Using UPET with PET-OMat-S, the volume per atom, density and formation energy were calculated for 10 crystals of the CdI2 type, and the table below gives the values. The mean atomic mass in the table is not a result of the calculations but follows from the formula.

| crystal | volume per atom (Å³) | density (g/cm³) | mean atomic mass (u) | formation energy (eV/atom) |
|---|---|---|---|---|
| Ni2Cu | 11.05 | 9.064 | 60.3 | 0.0206 |
| Fe2Ni | 11.45 | 8.235 | 56.8 | 0.0359 |
| Fe2Pt | 13.52 | 12.562 | 102.3 | -0.0221 |
| Al2Ni | 13.80 | 4.518 | 37.6 | -0.3162 |
| Al2Cu | 14.65 | 4.441 | 39.2 | -0.1044 |
| Nb2B | 14.84 | 7.334 | 65.5 | -0.3143 |
| CoGe2 | 14.97 | 7.552 | 68.1 | 0.0676 |
| Ga2Cu | 15.72 | 7.146 | 67.7 | -0.0053 |
| Ta2Si | 17.76 | 12.156 | 130.0 | 0.0057 |
| In2Cu | 21.04 | 7.713 | 97.7 | 0.1022 |

Where the mean atomic mass is higher, the density is mostly higher too. Compared with Ni2Cu, CoGe2 has the higher mean atomic mass (68.1 u against 60.3 u). Even so, its density is lower: 7.552 g/cm³ against 9.064 g/cm³. Despite having heavier atoms, CoGe2 is less dense than Ni2Cu. This follows entirely from the room those atoms occupy: 14.97 Å³ per atom, whereas Ni2Cu needs only 11.05 Å³. Likewise, Ga2Cu has a higher mean atomic mass than Fe2Ni (67.7 u versus 56.8 u), while its density is lower, with 7.146 g/cm³ for Ga2Cu against 8.235 g/cm³ for Fe2Ni. Since density is mean atomic mass divided by volume per atom, heavier atoms can be offset by a larger volume. This is what happens for Ga2Cu, whose volume per atom is 15.72 Å³ against 11.45 Å³ for Fe2Ni, which makes Ga2Cu the less dense crystal. The density increases steadily through Al2Cu 4.441 g/cm³, Ga2Cu 7.146 g/cm³, In2Cu 7.713 g/cm³, where a single element descends its group.